**Crystals with the cubic perovskite structure: densities of states near the Fermi level**

Below are the calculated densities of states near the Fermi level of 8 crystals with the cubic perovskite structure. The calculations used LDA (VWN) as implemented in FLEUR. The crystal structures used here had been relaxed beforehand with r2SCAN. The mean atomic mass in the table comes from the formula of each crystal rather than from the calculations.

| crystal | mean atomic mass (u) | DOS within 0.2 eV of the Fermi level (states/eV per atom) |
|---|---|---|
| BaScO3 | 46 | 1.09 |
| BaMoO3 | 56 | 0.38 |
| LuCuO3 | 57 | 0.20 |
| BaTaO3 | 73 | 0.23 |
| NaHgBr3 | 93 | 0.18 |
| KHgBr3 | 96 | 0.19 |
| RbHgBr3 | 105 | 0.19 |
| TlHgBr3 | 129 | 0.17 |

As a rule, though not without exceptions, the mean atomic mass is lower for crystals whose density of states near the Fermi level is higher. A departure from this pattern is seen for RbHgBr3 and NaHgBr3. Their densities of states near the Fermi level are 0.19 states/eV per atom and 0.18 states/eV per atom, so RbHgBr3 has the higher density of states near the Fermi level, but the mean atomic masses are 105 u and 93 u, so the mean atomic mass of RbHgBr3 is higher. Of the crystals in the table, 3 contain barium. Their mean density of states near the Fermi level is 0.57 states/eV per atom, against 0.19 states/eV per atom for the others. Among these crystals, BaScO3 has the highest density of states near the Fermi level, 1.09 states/eV per atom, and TlHgBr3 has the lowest, 0.17 states/eV per atom.